For 8 crystals that contain silicon, the density and volume per atom below were calculated with PBE using VASP 6.6.1. The formula, not the calculation, gives the mean atomic mass.

| crystal | density (g/cm³) | mean atomic mass (u) | volume per atom (Å³) |
|---|---|---|---|
| Lu2Si3P (P6/mmm) | 6.5 | 77.53 | 19.67 |
| Si3Sb2Te (P3m1) | 5.6 | 75.90 | 22.46 |
| Si3Sb2Te (P6/mmm) | 5.6 | 75.90 | 22.70 |
| SiGe4 (P-3m1) | 5.3 | 63.72 | 19.93 |
| Si3Sn4 (C2) | 5.2 | 79.87 | 25.68 |
| Si3N4 (I-43d) | 3.4 | 20.04 | 9.76 |
| Si3C2 (I4/mmm) | 3.2 | 21.66 | 11.24 |
| MgSi (P4/mmm) | 2.5 | 26.20 | 17.36 |

The largest volume per atom belongs to Si3Sn4 (25.68 Å³), the smallest volume per atom to Si3N4 (9.76 Å³). Crystals with a larger volume per atom mostly have a higher mean atomic mass. Si3Sb2Te (P3m1) is an exception: its volume per atom is larger than that of Lu2Si3P (22.46 Å³ against 19.67 Å³), yet its mean atomic mass is lower (75.90 u against 77.53 u).